For each of 16 crystals of space group C2, the shear modulus, longitudinal speed of sound and Poisson's ratio were calculated using PET-MAD-S 1.6 as implemented in UPET, and the results are collected in the following table.

```
crystal       shear modulus (GPa)  longitudinal speed of sound (km/s)  Poisson's ratio
Sc6GaInN8                     132                                8.47           0.2264
Ge2Se3S                        15                                3.12           0.2273
Ta4As3P                        98                                4.93           0.2493
Si3Ge3N8                      133                                9.40           0.2680
Si5Sn7                         30                                4.45           0.2692
HfSi3Pb2N8                     72                                5.76           0.2918
Cd2Ge2As3P                     30                                4.42           0.2961
GaIn3Cd2S8                     16                                3.67           0.2996
Mg10GaTl                       17                                4.32           0.2997
AlInCu2W4O16                   52                                5.02           0.3235
ZnCdCu4Sn2S8                   26                                4.72           0.3369
ZnCu3SiSn3P8                   27                                5.00           0.3384
Cu3AuSn4                       27                                3.63           0.3555
In2Ag2Te3S                     13                                3.22           0.3593
Mg4CdHg5Te10                   11                                2.96           0.3711
Cd6TeS5                        15                                3.89           0.3772
```

The Poisson's ratio ranges from 0.2264 for Sc6GaInN8 to 0.3772 for Cd6TeS5. There is a general tendency for the shear modulus to decrease as the Poisson's ratio increases. A comparison of AlInCu2W4O16 and Ge2Se3S runs against this tendency. AlInCu2W4O16 has the higher Poisson's ratio of the two (0.3235 against 0.2273), while its shear modulus (52 GPa) is higher than that of Ge2Se3S (15 GPa). With a Poisson's ratio of 0.2680 for Si3Ge3N8 and 0.2692 for Si5Sn7, the two crystals are almost equal in this respect, but the shear modulus is 133 GPa for Si3Ge3N8 and 30 GPa for Si5Sn7. The mean Poisson's ratio is 0.3692 for the 3 crystals that contain tellurium and 0.2909 for those that do not.